Crystals that contain calcium: volume per atom and formation energy

Below are the volume per atom and formation energy of 17 crystals that contain calcium. Each value was computed with SevenNet-l3i5 in SevenNet.

```
crystal               volume per atom (Å³)  formation energy (eV/atom)
Ba2CaTa3O9 (P-3m1)                    13.8                      −2.828
Ba2CaZr3O9 (Amm2)                     15.2                      −3.182
Ca2ZrO4 (I4/mmm)                      14.9                      −3.016
CaTiPbBiO6 (F-43m)                    14.3                      −1.889
Ca2NbBiO6 (P4/mmm)                    15.2                      −2.058
Ca3ZnO4 (Pm-3m)                       13.2                      −2.486
CaTiN2 (P-6m2)                        13.9                      −0.886
SrCaSn2Se6 (Imm2)                     28.3                      −0.861
BaSrCa2Nb4O12 (I4mm)                  13.8                      −2.711
CaZn5 (P6/mmm)                        18.0                      −0.238
CaZrCuO4 (I4mm)                       12.0                      −2.367
Ca2NbRuO6 (I4/m)                      12.3                      −2.324
Ca2ZrVS6 (P-3m1)                      23.2                      −1.341
CaPbF4 (R-3m)                         16.0                      −3.187
Ca2ZrHfO6 (Fm-3m)                     14.1                      −3.156
CaC2 (Cmcm)                           13.1                      −0.072
CaTiO3 (Pnma)                         11.5                      −3.146
```

CaC2 has the highest formation energy in the table (−0.072 eV/atom). The lowest formation energy is found for CaPbF4 (−3.187 eV/atom). Here the formation energy and the volume per atom do not vary together in any recognizable way.